Computed Poisson's ratio and Young's modulus for crystals of two elements

The Poisson's ratio and Young's modulus of 13 crystals of two elements are listed in the table below. All values were calculated with AM05 in SIESTA 5.4.2.

| crystal | structure | Poisson's ratio | Young's modulus (GPa) |
|---|---|---|---|
| Fe3Au | Cu3Au type | 0.329 | 190.57 |
| NaPb3 | Cu3Au type | 0.345 | 30.28 |
| NaCd | CsCl type | 0.367 | 18.36 |
| SrPd2 | cubic Laves | 0.324 | 102.53 |
| NiCu2 | fluorite | 0.461 | 37.31 |
| InN | wurtzite | 0.320 | 129.37 |
| PtSb | NiAs type | 0.396 | 84.13 |
| WN2 | P6_3/mmc | 0.240 | 591.44 |
| ScN | P6_3/mmc | 0.313 | 192.66 |
| CaPd2 | cubic Laves | 0.317 | 121.37 |
| LuAu | CsCl type | 0.319 | 124.18 |
| SrTl | CsCl type | 0.232 | 45.27 |
| ScN | rock salt | 0.185 | 393.87 |

An inverse relation between Young's modulus and Poisson's ratio is seen: the crystals with a higher Young's modulus mostly show a lower Poisson's ratio. One deviation is seen for Fe3Au compared with SrTl: the Young's modulus is higher for Fe3Au (190.57 GPa) than for SrTl (45.27 GPa), whereas the Poisson's ratio of Fe3Au (0.329) is higher than that of SrTl (0.232). Values of the Poisson's ratio range from 0.185 for ScN (rock salt) to 0.461 for NiCu2.